Table of isotopically pure lattice thermal conductivity at 300 K, formation energy and Debye temperature for crystals of three elements

For 9 crystals of three elements, the isotopically pure lattice thermal conductivity at 300 K, formation energy and Debye temperature were calculated with PBEsol, using the unnamed code, and are collected in the table below.

| crystal | structure | lattice thermal conductivity at 300 K, single isotopes (W/(m K)) | formation energy (eV/atom) | elastic Debye temperature (K) |
|---|---|---|---|---|
| ZrHf3O8 | P2/m | 16 | -3.49 | 497.98 |
| HfTiO4 | Pmc2_1 | 3 | -3.20 | 295.09 |
| Al5GaN6 | P3m1 | 135 | -1.32 | 837.77 |
| Cd5Se4S | R3m | 7 | -0.58 | 188.52 |
| Al5As4P | Imm2 | 40 | -0.46 | 403.59 |
| MgHg4S5 | I-4m2 | 1 | -0.44 | 179.22 |
| SnPb6Te7 | R-3m | 2 | -0.36 | 190.92 |
| In5As4P | Imm2 | 21 | -0.20 | 247.11 |
| Ga4In3Sb7 | R3m | 9 | -0.08 | 218.89 |

There is a general trend in the table. When the Debye temperature is higher, the isotopically pure lattice thermal conductivity at 300 K is in most cases higher as well. Not every pair follows the tendency. HfTiO4 has the higher Debye temperature (295.09 K, compared with 218.89 K for Ga4In3Sb7), yet its isotopically pure lattice thermal conductivity at 300 K is lower (3 W/(m K), compared with 9 W/(m K)). The isotopically pure lattice thermal conductivity at 300 K ranges from 1 W/(m K) for MgHg4S5 to 135 W/(m K) for Al5GaN6.